Calculations with GFN1-xTB in tblite 0.8.0 give the distance to the site's neighbours and change in volume per atom of the 11 point defects in crystals that contain silicon shown in the table.

```
crystal,crystal structure,defect,mean distance to neighbours (Å),change in volume (%)
SiGe,Amm2,"12.5% Al, −1.2% biaxial strain in the (100) plane",2.4668,1.086
Si3Ge5,P3m1,"B-doped, cell of 32 atoms",2.2463,-2.590
Si3SnC4,P3m1,"Ga-doped, +1.5% biaxial strain in the (0001) plane, cell of 32 atoms",2.0473,0.009
Si4Ge9Sn3,P3m1,25% B,2.3017,-5.833
Si3Ge2,R-3m,"P-doped, cell of 30 atoms",2.4956,-0.680
Si3Sn2,C2/m,12.5% In,2.7290,-1.256
Si7Sn3,R3m,14.3% As,2.4853,-0.417
SiGe15,Pm,3.33% P,2.5209,-0.569
Si5Sn,Imm2,"Sb-doped, cell of 30 atoms",2.6563,-0.527
Si,R-3m,"12.5% P, −2% biaxial strain in the (111) plane",2.3793,-0.812
Si4Ge3Sn,Pmm2,"25% P, +4.5% biaxial strain in the (010) plane",2.5196,-1.856
```

The distance to the site's neighbours and the change in volume per atom show no clear relation in this table. At one end of the distance to the site's neighbours range stands Si3Sn2 with 12.5% In with 2.7290 Å. At the other end stands Ga-doped Si3SnC4 with 2.0473 Å.